Crystals of space group P-3m1: density and mean nearest-neighbour distance

For 10 crystals of space group P-3m1, the density and mean nearest-neighbour distance were calculated with LDA, using SIESTA. The results are given in the following table.

```
crystal    density (g/cm³)  mean nearest-neighbour distance (Å)
Sr2CaBi2             5.828                               3.2840
Ti3TaTe8             7.493                               2.7395
In2Se3               6.271                               2.7030
AuPd                16.300                               2.6693
PtSn2Se6             7.248                               2.6636
ZrHfSe2S2            6.140                               2.5894
HfMoC2              10.821                               2.2343
Hf5NbN6             13.425                               2.2185
Rb2PdC2              4.067                               2.1322
AlB2As3              4.641                               2.0855
```

Ordering the crystals by mean nearest-neighbour distance did not bring their density into any evident pattern. For In2Se3 and AuPd, the mean nearest-neighbour distance nearly coincided (2.7030 Å against 2.6693 Å), but the density did not (6.271 g/cm³ against 16.300 g/cm³). The mean nearest-neighbour distance was largest for Sr2CaBi2, at 3.2840 Å, and smallest for AlB2As3, at 2.0855 Å.